We report calculated change in volume per atom and distance to the site's neighbours for 17 point defects in crystals that contain molybdenum. Calculations used PBE+D3(BJ) in GPAW.

| crystal | crystal structure | defect | change in volume (%) | mean distance to neighbours (Å) |
|---|---|---|---|---|
| WMo3Se2S6 | P3m1 | 25% N | −3.05 | 2.0470 |
| Mo4Te3SeS4 | P3m1 | 25% V | −0.90 | 2.3870 |
| WMo3S8 | P-6m2 | 16.7% Re | −0.34 | 2.3931 |
| WMo3Se4S4 | P3m1 | 25% P | −1.94 | 2.4053 |
| W3MoSe3S5 | Cm | 10% P | −0.84 | 2.4226 |
| WMoTeSe3 | P3m1 | 16.7% P | −1.52 | 2.4293 |
| Mo2TeSe2S | P3m1 | 25% V | −0.91 | 2.4355 |
| NbMo3Se8 | Imm2 | W-doped, cell of 24 atoms | 0.19 | 2.5359 |
| MoTeS | P-3m1 | Se-doped, cell of 24 atoms | 0.84 | 2.5403 |
| WMoSe2S2 | P-6m2 | As-doped, cell of 24 atoms | −0.19 | 2.5425 |
| MoS2 | P6_3/mmc | 25% As, +2% biaxial strain in the (0001) plane | −0.23 | 2.6003 |
| W2Mo2Se5S3 | P3m1 | In-doped, cell of 36 atoms | 2.15 | 2.7139 |
| WMoTe4 | P-6m2 | Nb-doped, cell of 24 atoms | −0.48 | 2.7454 |
| Mo2SeS3 | P-3m1 | Sb-doped, cell of 36 atoms | 0.50 | 2.7941 |
| MoSe2 | P6_3/mmc | Bi-doped, cell of 24 atoms | 1.82 | 2.8589 |
| TaMoTe3S | P3m1 | 16.7% Bi | −0.45 | 2.9548 |
| Nb2Mo2Se3S5 | P3m1 | 16.7% Sb | 0.41 | 2.9952 |

Among the listed crystals, distance to the site's neighbours is largest for Nb2Mo2Se3S5 with 16.7% Sb (2.9952 Å) and smallest for WMo3Se2S6 with 25% N (2.0470 Å). In most cases the distance to the site's neighbours is larger where the change in volume per atom is larger. Compared with TaMoTe3S with 16.7% Bi, Se-doped MoTeS has a larger change in volume per atom (0.84 % against −0.45 %), while its distance to the site's neighbours is smaller (2.5403 Å against 2.9548 Å).